# Results for calcium vacancies: maximum gap near the Fermi level and defect formation energy

We computed the maximum gap near the Fermi level and defect formation energy of 12 calcium vacancies at the r2SCAN level in VASP, and the table gathers the values.

| crystal | crystal structure | defect | max. gap near the Fermi level (eV) | defect formation energy (eV) |
|---|---|---|---|---|
| SrCaAsI | Pmm2 | Ca vacancy, cell of 31 atoms | 1.1 | 2.7 |
| Ca2VO3 | C2/m | Ca vacancy, cell of 47 atoms | 1.5 | 3.1 |
| Ca3Zn2Cu2P4 | P-3m1 | Ca vacancy (next to 6 Cu and 6 P), cell of 32 atoms | 0.5 | 3.8 |
| CaH2 | Pnma | Ca vacancy, cell of 23 atoms | 2.8 | 4.1 |
| Ca3As2P | P-62m | Ca vacancy (site 2 of 2), cell of 35 atoms | 0.2 | 4.3 |
| Ca2BrN | R-3m | Ca vacancy, cell of 27 atoms | 2.2 | 5.0 |
| CsCaH3 | cubic perovskite | Ca vacancy, cell of 39 atoms | 3.2 | 7.7 |
| CaC2 | I4/mmm | Ca vacancy, cell of 47 atoms | 1.7 | 8.9 |
| CaCl2O4 | – | Ca vacancy, sheet, cell of 27 atoms | 3.2 | 9.0 |
| CaCO3 | R-3c | Ca vacancy, cell of 39 atoms | 5.6 | 10.9 |
| CaCl2 | Pnnm | Ca vacancy, cell of 23 atoms | 4.5 | 10.9 |
| KCaCO3F | P-6m2 | Ca vacancy, cell of 27 atoms | 5.6 | 11.1 |

On the whole, the defect formation energy rises with the maximum gap near the Fermi level. The Ca vacancy in Ca2VO3 and the Ca vacancy in Ca3As2P run against this pattern. The Ca vacancy in Ca2VO3 has the larger maximum gap near the Fermi level (1.5 eV vs. 0.2 eV), and still its defect formation energy, 3.1 eV, is lower than the 4.3 eV found for the Ca vacancy in Ca3As2P. At the top end of the defect formation energy values sits the Ca vacancy in KCaCO3F with 11.1 eV. At the bottom end is the Ca vacancy in SrCaAsI with 2.7 eV.